A table of formation energy, volume per atom and density for crystals that contain tungsten

We calculated the formation energy, volume per atom and density of 12 crystals that contain tungsten with optB88-vdW. The calculations used VASP 6.6.1. The table gives the results.

| crystal | structure | formation energy (eV/atom) | volume per atom (Å³) | density (g/cm³) |
|---|---|---|---|---|
| WP | WC type | -0.363 | 14.804 | 12.048 |
| TiTaW2 | P4mm | -0.027 | 16.614 | 14.905 |
| WN | P6_3/mmc | -0.372 | 10.331 | 15.900 |
| VW2Si3Ge3 | I4mm | -0.044 | 14.547 | 9.142 |
| TaNbW2 | C2/m | -0.056 | 16.944 | 15.717 |
| VW3 | Cmmm | -0.059 | 15.475 | 16.162 |
| WSnS4 | P-6m2 | -0.516 | 20.506 | 5.814 |
| CoW2Si3Ge3 | I4mm | 0.062 | 14.288 | 9.410 |
| TiAl2W5 | P-4m2 | -0.126 | 15.630 | 13.559 |
| CoW4P | P4/mcc | -0.071 | 14.155 | 16.135 |
| TaVW2 | Pmmm | -0.062 | 15.891 | 15.663 |
| W3Mo5 | Im-3m | -0.003 | 15.869 | 13.489 |

Volume per atom and density vary without a clear pattern across the table. The density in g/cm³ is 1.6605 times the mean atomic mass in u divided by the volume per atom in Å³. CoW2Si3Ge3 and CoW4P have nearly the same volume per atom, 14.288 Å³ and 14.155 Å³. Their densities differ clearly: 9.410 g/cm³ and 16.135 g/cm³.